**Table of density, elastic constant C11 and elastic constant C44 for a set of crystals that contain germanium**

The table below lists the density, elastic constant C11 and elastic constant C44 of 11 crystals that contain germanium, as calculated with PBEsol in the unnamed plane-wave code.

| crystal | structure | density (g/cm³) | C11 (GPa) | C44 (GPa) |
|---|---|---|---|---|
| TaWSi2Ge2 | P4mm | 10.7 | 325 | 189.78 |
| CoGe2 | I4/mcm | 8.3 | 311 | 53.14 |
| Cr3Ge2 | P-6m2 | 7.4 | 304 | 58.31 |
| Ni2Pt2SiGe | P4mm | 13.0 | 279 | 49.30 |
| TiVGe | I4/mmm | 6.5 | 198 | 85.44 |
| LiYGe | P6_3mc | 4.8 | 146 | 64.67 |
| HfGeSe4 | I4_1/a | 7.0 | 127 | 22.91 |
| CaMgSi2Ge2 | R3m | 3.5 | 123 | 35.47 |
| MgZnSiGeP4 | I-4 | 3.2 | 118 | 52.77 |
| GeSnS2 | R-3m | 5.0 | 116 | 62.12 |
| GeSnSeS | R3m | 5.5 | 104 | 39.93 |

A higher elastic constant C11 is, for the most part, accompanied by a higher density. CaMgSi2Ge2 and GeSnSeS form an exception: the higher elastic constant C11 belongs to CaMgSi2Ge2 (123 GPa, compared with 104 GPa), whereas its density (3.5 g/cm³) is lower than that of GeSnSeS (5.5 g/cm³). At the upper end of the range, Ni2Pt2SiGe reaches a density of 13.0 g/cm³. At the lower end stands MgZnSiGeP4, with 3.2 g/cm³.